### Crystals that contain cobalt and their net spin moment per atom and degree of spin polarisation near the Fermi level

The table below lists net spin moment per atom and degree of spin polarisation near the Fermi level for 9 crystals that contain cobalt. All values are calculated, using r2SCAN in VASP. The structures were relaxed first, with PBEsol. These calculations used them as they were.

| crystal | structure | net moment per atom (μB) | degree of spin polarisation (%) |
|---|---|---|---|
| CoCuAg | Imm2 | 0.591 | 56.32 |
| Fe2CoNi | Heusler | 2.160 | 78.47 |
| Co3Cu2 | P-3m1 | 1.029 | 49.56 |
| CoSn | CsCl type | 0.484 | 25.26 |
| Co2Ni2Pt | R3m | 1.103 | 73.66 |
| TiCoNiRu | F-43m | 0.700 | 52.94 |
| CoIr2Ru3 | P-3m1 | 0.384 | 6.44 |
| AlCo3 | Fm-3m | 1.176 | 59.25 |
| GaCo3 | P6_3/mmc | 1.140 | 67.76 |

The net spin moment per atom ranges from 0.384 μB for CoIr2Ru3 to 2.160 μB for Fe2CoNi. There is a rough trend. A larger net spin moment per atom mostly comes with a higher degree of spin polarisation near the Fermi level. It doesn't hold for every pair. Co3Cu2 has a net spin moment per atom of 1.029 μB and CoCuAg one of 0.591 μB. Still, the degree of spin polarisation near the Fermi level of Co3Cu2 (49.56 %) is lower than that of CoCuAg (56.32 %).